## A table of distance to the site's neighbours and change in volume per atom for chromium-doped crystals that contain nitrogen

We calculated the distance to the site's neighbours and change in volume per atom of 6 chromium-doped crystals that contain nitrogen with MACE-MPA-0 in MACE 0.3.16, and the results are listed below.

<table>
<tr><th>crystal</th><th>crystal structure</th><th>defect</th><th>mean distance to neighbours (Å)</th><th>change in volume (%)</th></tr>
<tr><td>NbN</td><td>WC type</td><td>Cr-doped, cell of 36 atoms</td><td>2.2281</td><td>-0.809</td></tr>
<tr><td>HfMoN2</td><td>P-6m2</td><td>Cr-doped, cell of 36 atoms</td><td>2.2375</td><td>1.449</td></tr>
<tr><td>GaN</td><td>zinc blende</td><td>Cr-doped, cell of 54 atoms</td><td>1.9440</td><td>0.075</td></tr>
<tr><td>MoN</td><td>WC type</td><td>Cr-doped, cell of 36 atoms</td><td>2.1318</td><td>-0.781</td></tr>
<tr><td>WN</td><td>WC type</td><td>Cr-doped, cell of 36 atoms</td><td>2.1511</td><td>-0.731</td></tr>
<tr><td>WMoN2</td><td>Pmm2</td><td>Cr-doped, cell of 32 atoms</td><td>2.1447</td><td>-0.834</td></tr>
</table>

Looking down the distance to the site's neighbours column, the largest value belongs to Cr-doped HfMoN2 (2.2375 Å) and the smallest to Cr-doped GaN (1.9440 Å). Sorting by change in volume per atom leaves the distance to the site's neighbours scattered without a clear pattern.